**Crystals of the CsCl type and their density, band gap and formation energy**

So what's in the table: 6 crystals of the CsCl type, with density, band gap and formation energy for each, worked out using PBE in the unnamed plane-wave code.

| crystal | density (g/cm³) | band gap (eV) | formation energy (eV/atom) |
|---|---|---|---|
| LiH | 0.8 | 0.7 | −0.182 |
| KF | 2.8 | 6.3 | −2.608 |
| CaO | 3.7 | 2.8 | −2.455 |
| BaS | 5.0 | 1.6 | −1.923 |
| SrTe | 5.2 | 0.9 | −1.509 |
| TiCo | 6.7 | 0.0 | −0.381 |

- Crystals with a larger band gap mostly have a lower formation energy.
- One exception is LiH against TiCo: LiH has the larger band gap (0.7 eV versus 0.0 eV), but its formation energy is higher, −0.182 eV/atom versus −0.381 eV/atom.
- The largest band gap in the table belongs to KF, at 6.3 eV, and the smallest to TiCo, at 0.0 eV.